The table below lists the change in volume per atom, substitution energy and distance to the site's neighbours of 11 titanium-doped crystals, all calculated with r2SCAN in VASP 6.6.1.

| crystal | crystal structure | defect | change in volume (%) | substitution energy (eV) | mean distance to neighbours (Å) |
|---|---|---|---|---|---|
| ZrHfN2 | P-3m1 | Ti-doped, cell of 32 atoms | -0.9 | 0.52 | 2.242 |
| KLiNb2O6 | C2 | Ti-doped, cell of 30 atoms | -1.5 | 1.25 | 1.951 |
| TaNb3As2P2 | Cm | Ti-doped, cell of 24 atoms | -0.2 | -0.03 | 2.560 |
| Nb3Au2 | I4/mmm | Ti-doped, cell of 25 atoms | -0.3 | 0.17 | 3.030 |
| NbAlRu2 | Heusler | Ti-doped, cell of 32 atoms | -0.6 | -0.61 | 2.654 |
| ScNi2 | cubic Laves | Ti-doped, cell of 24 atoms | -1.1 | 0.57 | 2.833 |
| CuRh2Se4 | spinel | Ti-doped, cell of 28 atoms | 0.2 | -2.53 | 2.559 |
| Zr4Ru2N | Fd-3m | Ti-doped, cell of 28 atoms | -1.3 | -0.36 | 2.628 |
| AgGaS2 | I-42d | Ti-doped, cell of 32 atoms | 0.6 | -1.10 | 2.349 |
| VC | rock salt | Ti-doped, cell of 32 atoms | 0.8 | -0.87 | 2.104 |
| HfRh3 | Cu3Au type | Ti-doped, cell of 32 atoms | -0.8 | 0.60 | 2.725 |

The largest change in volume per atom belongs to Ti-doped VC (0.8 %), while Ti-doped KLiNb2O6 has the smallest (-1.5 %). Crystals with a larger change in volume per atom tend to have a lower substitution energy. The tendency does not hold everywhere. Compared with Ti-doped Zr4Ru2N, Ti-doped HfRh3 has a larger change in volume per atom (-0.8 % against -1.3 %) but a higher substitution energy (0.60 eV against -0.36 eV). Each defect here is neutral, and its energy is defined with respect to the pure elements, with which atoms are exchanged.